Computed Young's modulus, bulk modulus and density for a set of crystals that contain fluorine

Each of the 7 crystals that contain fluorine in the table has its Young's modulus, bulk modulus and density from a calculation with PET-OMat-S+D3(BJ), run in UPET.

| crystal | structure | Young's modulus (GPa) | bulk modulus (GPa) | density (g/cm³) |
|---|---|---|---|---|
| GaF3 | R-3c | 96.1 | 42 | 4.411 |
| K2GaAgF6 | Fm-3m | 36.6 | 51 | 3.862 |
| CsF | P6_3/mmc | 9.5 | 18 | 3.805 |
| RbKMn2F6 | Fm-3m | 77.7 | 62 | 3.742 |
| K4MgNi3F12 | Im-3m | 108.8 | 78 | 3.701 |
| Cs2MnH3F3 | Fmm2 | 14.4 | 15 | 3.609 |
| K4Mg3NiF12 | Im-3m | 112.3 | 73 | 3.295 |

The Young's modulus ranges from 9.5 GPa for CsF to 112.3 GPa for K4Mg3NiF12. In general, the bulk modulus is higher where the Young's modulus is higher, though not in every case. Compare GaF3 with K2GaAgF6: a higher Young's modulus for GaF3 (96.1 GPa against 36.6 GPa) comes with a lower bulk modulus (42 GPa against 51 GPa). For the Young's modulus, the mean is 83.8 GPa over the 4 crystals that contain potassium and 40.0 GPa over all others. Some of the crystals listed exist only on paper. The calculations do not tell which of them can be made.